**Point defects in crystals that contain aluminium: calculated defect formation energy and outward shift of the neighbours**

We calculate the defect formation energy and outward shift of the neighbours of 10 point defects in crystals that contain aluminium with MACE-MPA-0 in MACE 0.3.16, and the table below gives the results.

| crystal | crystal structure | defect | defect formation energy (eV) | mean outward shift of neighbours (Å) |
|---|---|---|---|---|
| AlInO3 | P6_3/mmc | Al-on-In antisite, cell of 30 atoms | -3.1 | -0.2 |
| Al3NiRu | I4mm | Ru-on-Ni antisite, cell of 25 atoms | -0.3 | 0.0 |
| ScAlIn2N4 | C2/m | Sc vacancy, cell of 31 atoms | 5.9 | 0.2 |
| GaAlP2 | P3m1 | Ga vacancy, cell of 35 atoms | 3.0 | -0.1 |
| AlGaAg2S4 | I-4 | Al-on-Ga antisite, cell of 32 atoms | -1.0 | 0.0 |
| AlGa4Sb5 | R3m | Ga vacancy (site 2 of 4), cell of 29 atoms | 1.5 | -0.3 |
| NbAl3 | I4/mmm | Nb-on-Al antisite (site 2 of 2), cell of 36 atoms | 1.1 | 0.0 |
| AlAs | zinc blende | As-on-Al antisite, cell of 32 atoms | 0.8 | 0.1 |
| AlCl3 | – | Cl vacancy, sheet, cell of 31 atoms | 0.4 | 0.3 |
| AlGa2InO6 | R3 | Ga-on-In antisite, cell of 40 atoms | -0.6 | -0.1 |

The outward shift of the neighbours does not follow the defect formation energy in any clear way in this set. The Al-on-In antisite in AlInO3 gives the lowest defect formation energy we find in this table, -3.1 eV, while the Sc vacancy in ScAlIn2N4 gives the highest defect formation energy, 5.9 eV. Defect energies refer to neutral defects, with atoms exchanged with the pure elements.